Table of mean nearest-neighbour distance, layer spacing and energy above the bulk for sheets that contain tellurium

Values of mean nearest-neighbour distance, layer spacing and energy above the bulk for 17 sheets that contain tellurium follow. They were calculated with SevenNet-l3i5+D3(BJ) in SevenNet 0.13.0.

```
crystal          form  mean nearest-neighbour distance (Å)  layer spacing (Å)  energy above the bulk (J/m²)
In2TeSe      3 layers                               2.7611               8.72                           0.3
Sb2Te2O      2 layers                               2.5183               5.75                           0.5
GaTe         3 layers                               2.5562               7.22                           0.3
Sb2Te2S      3 layers                               2.9031               9.37                           0.5
InSiTe3      3 layers                               2.5739               7.17                           0.3
ScInTe3      3 layers                               2.8884               9.83                           0.4
BiAsTeSe2    3 layers                               2.8098               9.30                           0.3
ScSbTeSe2    2 layers                               2.7913               9.63                           0.4
Bi5SbTe9     2 layers                               3.0709              10.13                           0.5
BiSbTeSe2    3 layers                               2.9080               9.66                           0.4
GaIn3Te2Se2  2 layers                               2.6508               8.71                           0.3
Ga6TeSe5     2 layers                               2.4783               8.12                           0.3
GaGeTe       2 layers                               2.5165              11.59                           0.3
BiSb3Te6     2 layers                               3.0216              10.07                           0.4
GaTeCl       3 layers                               2.3552               7.34                           0.2
Bi2Te2Se     3 layers                               3.0540               9.98                           0.4
BiSb3Te4Se2  2 layers                               2.9369               9.74                           0.5
```

- GaGeTe has the largest layer spacing (11.59 Å), Sb2Te2O the smallest layer spacing (5.75 Å).
- Layer spacing and mean nearest-neighbour distance tend to rise together.
- Compared with Sb2Te2S, GaGeTe has the larger layer spacing (11.59 Å against 9.37 Å), yet its mean nearest-neighbour distance of 2.5165 Å is smaller than the 2.9031 Å of Sb2Te2S.
- Mean layer spacing: 9.81 Å for the 6 crystals that contain bismuth, 8.50 Å for the rest.